Calculated lattice parameter b, Poisson's ratio, longitudinal speed of sound and lattice parameter c for crystals of space group Cc

Below are lattice parameter b, Poisson's ratio, longitudinal speed of sound and lattice parameter c of 9 crystals of space group Cc. All values were calculated with r2SCAN in the unnamed code.

| crystal | b (Å) | Poisson's ratio | longitudinal speed of sound (km/s) | c (Å) |
|---|---|---|---|---|
| Sc4Ga2Ge3O15 | 10.26 | 0.314 | 7.464 | 10.551 |
| CdAg2SnTe3S | 9.03 | 0.358 | 3.235 | 8.935 |
| Ag2HgSnTe3S | 9.03 | 0.363 | 3.092 | 8.927 |
| MgAg2SnTe3S | 8.98 | 0.356 | 3.363 | 8.919 |
| NaH3SeO5 | 7.93 | 0.303 | 4.059 | 8.136 |
| NaH3SO5 | 7.72 | 0.292 | 4.655 | 7.970 |
| CdSnAsP | 8.54 | 0.294 | 4.340 | 7.262 |
| ZnSnAsP | 8.14 | 0.256 | 4.890 | 7.059 |
| InCuSeS | 8.01 | 0.332 | 4.377 | 6.960 |

Poisson's ratio spans from 0.256 for ZnSnAsP to 0.363 for Ag2HgSnTe3S. A higher Poisson's ratio generally goes with a lower longitudinal speed of sound here, though not in every case. Compare Sc4Ga2Ge3O15 and NaH3SO5. Sc4Ga2Ge3O15 has a higher Poisson's ratio (0.314 vs 0.292), but its longitudinal speed of sound is higher: 7.464 km/s vs 4.655 km/s. Poisson's ratio averages 0.359 over the 3 crystals that contain silver and 0.298 over the remaining ones.